## The shear modulus and elastic constant C12 of crystals of 5 elements

In the table that follows, 11 crystals of 5 elements are listed together with their shear modulus and elastic constant C12, as calculated with PBEsol in Quantum ESPRESSO.

```
crystal      structure  shear modulus (GPa)  C12 (GPa)
ZrHfSiGeO8         I-4                99.74        193
ZrHfSiGeO8       I-4m2                96.24         79
ZrSiGeSnO8       I-4m2                86.20         62
NaLiTaNbO6          R3                67.97         49
LaNbSiGeO8       I-4m2                52.29         58
ZrHfTiGeO8         I-4                50.95        184
AlCdCuHgSe4        I-4                20.57         53
Na2GaH4ClO4     P4/nmm                16.21         22
KZn2BO3F2          R32                13.29         51
Na2ScH4ClO4     P4/nmm                12.61         25
Na2InH4ClO4     P4/nmm                12.58         24
```

As a rule, though not without exceptions, the crystals with the higher elastic constants C12 are also those with the higher shear moduli. Comparison of ZrHfTiGeO8 with ZrSiGeSnO8 shows a departure from this pattern. The elastic constant C12 of ZrHfTiGeO8 is higher (184 GPa compared with 62 GPa), whereas its shear modulus is lower (50.95 GPa compared with 86.20 GPa). At one end of the range lies ZrHfSiGeO8 (I-4), with an elastic constant C12 of 193 GPa, and at the other end lies Na2GaH4ClO4, with an elastic constant C12 of 22 GPa. Averaged over the 3 crystals that contain hafnium, the elastic constant C12 amounts to 152 GPa. For the rest of the table the corresponding mean is 43 GPa.